**Computed band gaps across crystals that contain arsenic**

We ran MS2 calculations in GPAW for 9 crystals that contain arsenic, and the table shows the resulting band gaps. The structures used here were relaxed beforehand with rev-vdW-DF2. Keep in mind that the mean atomic mass comes from the chemical formula, not from the calculations.

```
crystal,structure,mean atomic mass (u),band gap (eV)
SiAs2TeO8,Pm,36.13,1.704
AlBAsN,P3m1,31.68,0.000
WSiAs2O8,Pm,40.81,2.256
SiPbSbAs,R3m,107.99,0.400
BAs,P6_3/mmc,42.87,0.000
InBAsN,P3m1,53.64,0.000
Sn4AsClF4,Cm,66.12,0.499
Ge2As2Te5,P-3m1,103.68,0.318
MoSiAs2O8,Pm,33.49,1.759
```

Averaged over the 3 crystals that contain oxygen, the band gap is 1.906 eV. For the remaining crystals it is 0.203 eV. The band gap does not follow the mean atomic mass in any obvious pattern within this set.